Density of states near the Fermi level and work function across films with (110) faces

For 9 films with (110) faces, I ran LDA calculations in VASP and collected the density of states near the Fermi level and work function in the table below. The crystal structures were relaxed with r2SCAN beforehand, and these calculations use those geometries.

```
crystal	crystal structure	film	DOS within 0.2 eV of the Fermi level (states/eV per atom)	work function (eV)
MgSc(110)	CsCl type	15.1 Å	1.5	3.90
LiSc2Pt(110)	Heusler	6.9 Å	1.2	3.59
TiAlCoCu(110)	Pmm2	4.4 Å	1.0	4.73
NbMo(110)	CsCl type	13.6 Å	0.8	4.77
WMo2(110)	I4/mmm	11.1 Å	0.8	4.84
Cr2In(110)	I4/mmm	8.5 Å	0.8	4.87
CoNiSiGe(110)	Pmm2	8.9 Å	0.6	5.03
Li2CdGe(110)	Heusler	6.7 Å	0.4	4.13
Al3NiCuPt(110)	P4mm	8.4 Å	0.3	4.91
```

The work function and the density of states near the Fermi level tend to move in opposite directions in this table. WMo2(110) and Li2CdGe(110) go against this: the work function of WMo2(110) is larger (4.84 eV against 4.13 eV), yet its density of states near the Fermi level is higher (0.8 states/eV per atom against 0.4 states/eV per atom). A close match in work function does not mean a close density of states near the Fermi level. Cr2In(110) and Al3NiCuPt(110) have 4.87 eV and 4.91 eV, but 0.8 states/eV per atom and 0.3 states/eV per atom. The extremes of the density of states near the Fermi level are MgSc(110) at 1.5 states/eV per atom and Al3NiCuPt(110) at 0.3 states/eV per atom.